The table lists the transverse speed of sound, Young's modulus, band gap and longitudinal speed of sound of 9 crystals that contain caesium, as calculated with PBE in VASP 6.6.1.

```
crystal	transverse speed of sound (km/s)	Young's modulus (GPa)	band gap (eV)	longitudinal speed of sound (km/s)
Cs4I3Br (Im-3m)	1.16	14.44	3.738	2.07
CsRbBr2 (P4/mmm)	1.28	16.81	4.076	2.35
CsRbCl2 (R-3m)	1.52	17.42	4.815	2.75
CsK3Br4 (Im-3m)	1.47	18.51	3.815	2.71
Cs2CdCl4 (I4/mmm)	1.44	19.01	3.138	2.75
Cs2AgSbBr6 (Fm-3m)	1.32	20.45	0.879	2.67
Cs2Na2TeS (P4mm)	1.57	22.65	2.036	2.82
Cs2Al2S3O (R-3m)	2.46	49.88	2.324	4.71
CsS2O6 (R-3m)	3.62	157.74	0.751	6.57
```

- Among the crystals listed, CsRbCl2 has the largest band gap, at 4.815 eV, and CsS2O6 the smallest, at 0.751 eV.
- In most cases, the Young's modulus is lower where the band gap is larger.
- One departure is seen for CsRbCl2, whose band gap of 4.815 eV is larger than the 3.738 eV of Cs4I3Br, while its Young's modulus of 17.42 GPa is higher than the 14.44 GPa of Cs4I3Br.
- For the 3 crystals that contain sulfur, the mean band gap amounts to 1.704 eV. For all others it is 3.410 eV.